The table lists defect formation energy, gap between filled and empty levels and maximum shift of a host atom for 14 oxygen interstitials. All values were calculated with r2SCAN in VASP 6.6.1.

```
crystal	crystal structure	defect	defect formation energy (eV)	gap between filled and empty levels (eV)	max. shift of a host atom (Å)
SiO2	P4_2/mnm	O interstitial, cell of 25 atoms	5.88	6.257	0.58
Al3In2Sb3P2	R3m	O interstitial, cell of 31 atoms	-3.23	0.216	0.44
SiGe5N8	I-4	O interstitial, cell of 29 atoms	1.25	2.406	0.59
ZrPdSn	half-Heusler	O interstitial, cell of 25 atoms	-1.24	0.303	0.43
ZrHf2TiO8	I-42m	O interstitial, cell of 25 atoms	1.85	3.482	0.76
Mg2Cd2TeSe3	Pmm2	O interstitial, cell of 33 atoms	-1.20	1.598	0.85
NiCO3	R-3c	O interstitial, cell of 41 atoms	3.64	1.935	0.71
SnSiO4	Cmmm	O interstitial, cell of 25 atoms	1.95	3.143	0.71
KMgBi	P4/nmm	O interstitial, cell of 25 atoms	-2.64	1.055	0.43
ZnCr2O4	I4_1/amd	O interstitial, cell of 29 atoms	2.43	2.166	0.68
Be4CdSe2S3	R3m	O interstitial, cell of 31 atoms	-0.96	1.968	0.38
SrSiO3	cubic perovskite	O interstitial, cell of 41 atoms	3.25	4.157	0.69
MgCdS2	R-3m	O interstitial, cell of 29 atoms	-0.79	2.023	0.69
MgO	wurtzite	O interstitial, cell of 49 atoms	1.38	4.136	0.75
```

A higher defect formation energy mostly goes with a larger gap between filled and empty levels in this table. An example that breaks the trend is the O interstitial in NiCO3, whose defect formation energy of 3.64 eV is higher than the 1.38 eV of the O interstitial in MgO, but whose gap between filled and empty levels of 1.935 eV is smaller than the 4.136 eV of the O interstitial in MgO. Neutral defects only. Atoms added or removed come from or go to the pure elements.